## Comparing maximum atomic spin moment and volume per atom across crystals that contain arsenic

In this section we compare 13 crystals that contain arsenic. With PBEsol in VASP, we calculate their maximum atomic spin moment and volume per atom, which the table lists.

```
crystal,structure,max. spin moment of an atom (μB),volume per atom (Å³)
CuAs2O4,P4_2/mbc,0.606,14.85
Ca3TiAs2C,P-6m2,0.659,22.32
RbFe2As2,I4/mmm,0.845,19.80
Ce2BeAs2Te,P-6m2,0.898,30.69
VCoAs2,Pmn2_1,1.025,14.12
SrVAs2,P2_1/c,1.082,26.16
Fe3NiAs2,Pmn2_1,1.779,11.90
PrAs,rock salt,1.845,25.90
FeAs,rock salt,2.095,14.51
Cr3CoAs4,P2/m,2.363,14.80
CrNiAs,P-62m,2.731,12.81
SrEuAu2As2,P-3m1,6.563,23.30
Ca2Eu2As2O,I4/mmm,6.605,22.78
```

Sorting the crystals by volume per atom does not bring the maximum atomic spin moment into any clear order. The maximum atomic spin moment ranges from 0.606 μB for CuAs2O4 up to 6.605 μB for Ca2Eu2As2O.